Table of density, Young's modulus and elastic constant C12 for crystals of three elements

For 12 crystals of three elements, the table gives the density, Young's modulus and elastic constant C12 as calculated with HISS in the unnamed plane-wave code. The mean atomic mass requires no calculation of the crystal. It follows from the formula alone.

| crystal | structure | density (g/cm³) | mean atomic mass (u) | Young's modulus (GPa) | C12 (GPa) |
|---|---|---|---|---|---|
| TaW2Mo | Heusler | 16.7 | 161.1 | 312 | 192 |
| TiAlPt2 | P4/mmm | 13.3 | 116.3 | 261 | 121 |
| TiPtGe | half-Heusler | 10.2 | 105.2 | 203 | 149 |
| Y3GaO | Pm-3m | 5.7 | 70.5 | 133 | 56 |
| Mg2Sc6C | Fm-3m | 2.8 | 36.7 | 114 | 48 |
| Mg2Sc6O | Fm-3m | 2.9 | 37.1 | 112 | 48 |
| Zn2SeO | P-4m2 | 5.7 | 56.4 | 101 | 70 |
| TiAlAg2 | P4/mmm | 7.1 | 72.6 | 90 | 47 |
| BaMgGa3 | I-4m2 | 5.2 | 74.2 | 90 | 31 |
| Be4CdTe5 | I-4m2 | 5.3 | 78.6 | 88 | 20 |
| Cd2SeO | P-4m2 | 6.3 | 79.9 | 52 | 71 |
| ZnCd3Te4 | P3m1 | 5.7 | 114.1 | 46 | 34 |

On the whole, a higher elastic constant C12 goes with a higher Young's modulus. Cd2SeO and Mg2Sc6C depart from this pattern. The elastic constant C12 is higher for Cd2SeO (71 GPa) than for Mg2Sc6C (48 GPa), yet the Young's modulus of Cd2SeO, at 52 GPa, is lower than the 114 GPa found for Mg2Sc6C. ZnCd3Te4 and Be4CdTe5 form a second exception: ZnCd3Te4 has the higher elastic constant C12 (34 GPa against 20 GPa), yet its Young's modulus is lower (46 GPa against 88 GPa). The Young's modulus ranges from 46 GPa for ZnCd3Te4 to 312 GPa for TaW2Mo.